We calculated Fermi velocities for 10 crystals that contain tantalum with PBEsol in SIESTA, and the results are collected in the table below. The geometries were taken as relaxed with PBE, a different method from the one used for these results. Mean atomic mass is listed for reference only. It comes from the formula, not from the calculations.

| crystal | structure | mean atomic mass (u) | mean Fermi velocity (×10⁵ m/s) |
|---|---|---|---|
| TaW | R-3m | 182.39 | 4.8 |
| Ta2CoMo | Heusler | 129.20 | 3.4 |
| Ta2C | CdI2 type | 124.64 | 4.4 |
| TaCo2Rh | P4/mmm | 100.43 | 2.9 |
| TaWN2 | P3m1 | 98.20 | 2.7 |
| TaC | WC type | 96.48 | 3.7 |
| TaSiGe2 | P3m1 | 88.57 | 2.5 |
| TaNbP2 | P3m1 | 83.95 | 2.1 |
| TaNbN2 | P-6m2 | 75.47 | 4.3 |
| TaNbC2 | P4/mmm | 74.47 | 8.6 |

Of all the crystals listed, TaNbC2 has the highest Fermi velocity (8.6 ×10⁵ m/s) and TaNbP2 the lowest (2.1 ×10⁵ m/s). There is no obvious pattern connecting mean atomic mass with Fermi velocity in the table. For TaNbN2 and TaNbC2 the mean atomic mass is almost equal (75.47 u vs. 74.47 u), whereas the Fermi velocity is clearly different (4.3 ×10⁵ m/s vs. 8.6 ×10⁵ m/s). Taking the 3 crystals that contain carbon as one group, their mean Fermi velocity is 5.6 ×10⁵ m/s, while the rest of the table averages 3.2 ×10⁵ m/s.